Results for films with (11-20) faces: band gap, electron affinity and ionisation energy

Below are calculated values of band gap, electron affinity and ionisation energy for 8 films with (11-20) faces. All calculations used PBEsol in VASP 6.6.1.

| crystal | crystal structure | film | band gap (eV) | electron affinity (eV) | ionisation energy (eV) |
|---|---|---|---|---|---|
| ZnCdO2(11-20) | P3m1 | 13.5 Å | 0.508 | 5.2 | 5.695 |
| AlInP2(11-20) | R3m | 10.0 Å | 1.013 | 4.5 | 5.464 |
| Ga2InAs3(11-20) | P3m1 | 4.1 Å | 1.514 | 3.7 | 5.211 |
| AlBPN(11-20) | P3m1 | 9.5 Å | 1.514 | 3.5 | 5.041 |
| Mg3ZnS4(11-20) | P-6m2 | 10.6 Å | 2.092 | 3.5 | 5.616 |
| Si5Ge(11-20) | P3m1 | 3.9 Å, H-capped | 2.038 | 3.0 | 5.039 |
| KCaCO3F(11-20) | P-6m2 | 12.7 Å | 4.117 | 1.7 | 5.807 |
| LaGdO3(11-20) | P3m1 | 5.7 Å | 2.224 | 1.4 | 3.656 |

Most crystals with a larger band gap show a smaller electron affinity. One exception is Mg3ZnS4(11-20) against Si5Ge(11-20): Mg3ZnS4(11-20) has the larger band gap (2.092 eV against 2.038 eV), yet its electron affinity is larger (3.5 eV against 3.0 eV). The extremes of electron affinity are 5.2 eV for ZnCdO2(11-20) and 1.4 eV for LaGdO3(11-20).